Table of formation energy, transverse speed of sound and Poisson's ratio for crystals of three elements

Here we look at 10 crystals of three elements. Their formation energy, transverse speed of sound and Poisson's ratio were calculated in the unnamed plane-wave code with HSE06, and the table below shows the results.

| crystal | formation energy (eV/atom) | transverse speed of sound (km/s) | Poisson's ratio |
|---|---|---|---|
| CdPb5S6 (C2/m) | −0.5719 | 1.935 | 0.2845 |
| CdPbS2 (C2/m) | −0.5885 | 1.992 | 0.3130 |
| TaAlCu2 (P4/mmm) | −0.0883 | 2.794 | 0.2844 |
| V2FeMo (Heusler) | 0.1381 | 3.914 | 0.2820 |
| Ta3WN4 (P-6m2) | −0.9783 | 3.922 | 0.2433 |
| AlIrO4 (I4_1md) | −1.6515 | 4.066 | 0.2838 |
| Ta3MoN4 (P-6m2) | −1.0280 | 4.128 | 0.2408 |
| YTaN2 (P6_3/mmc) | −1.5602 | 4.221 | 0.2197 |
| W2Si3Ge (Amm2) | −0.2443 | 4.378 | 0.1601 |
| CaGeO3 (cubic perovskite) | −2.2562 | 5.122 | 0.2315 |

As a rule, though not without exceptions, the crystals whose Poisson's ratio is higher are those whose transverse speed of sound is lower. Not every pair follows the trend. Compare CdPbS2 and CdPb5S6: the Poisson's ratio is 0.3130 for CdPbS2 and 0.2845 for CdPb5S6, while the transverse speed of sound is 1.992 km/s and 1.935 km/s, so here the transverse speed of sound is higher for the crystal whose Poisson's ratio is higher.

Compare CdPb5S6 and V2FeMo: their Poisson's ratio is almost the same (0.2845 and 0.2820), but their transverse speed of sound clearly differs, 1.935 km/s against 3.914 km/s. The transverse speed of sound is highest for CaGeO3, at 5.122 km/s, and lowest for CdPb5S6, at 1.935 km/s.